The mean nearest-neighbour distance and net spin moment per atom in this table come from PBEsol calculations in GPAW 26.7.0 and cover 7 films with (001) faces.

| crystal | crystal structure | film | mean nearest-neighbour distance (Å) | net moment per atom (μB) |
|---|---|---|---|---|
| KFeCl3(001) | Pnma | 14.2 Å | 2.5331 | 0.80 |
| Ga3Fe(001) | P4_2/mnm | 13.0 Å | 2.3779 | 0.14 |
| MnGe(001) | P2_13 | 9.4 Å | 2.4121 | 0.98 |
| InFe(001) | – | 7 Å, Fe at the surface | 2.6137 | 1.27 |
| Fe2MoB4(001) | Immm | 12.5 Å | 1.9379 | 0.32 |
| VCr2O6(001) | P4_2/mnm | 4.3 Å | 1.8034 | 0.56 |
| CoAg(001) | – | 8 Å, Co at the surface | 2.6305 | 0.95 |

Of all entries, CoAg(001) has the largest mean nearest-neighbour distance, at 2.6305 Å, and VCr2O6(001) has the smallest, at 1.8034 Å. As a rule, the larger the net spin moment per atom, the larger the mean nearest-neighbour distance, although the trend is not strict. One exception is VCr2O6(001): its net spin moment per atom is larger than that of Ga3Fe(001) (0.56 μB against 0.14 μB), yet its mean nearest-neighbour distance is smaller (1.8034 Å against 2.3779 Å).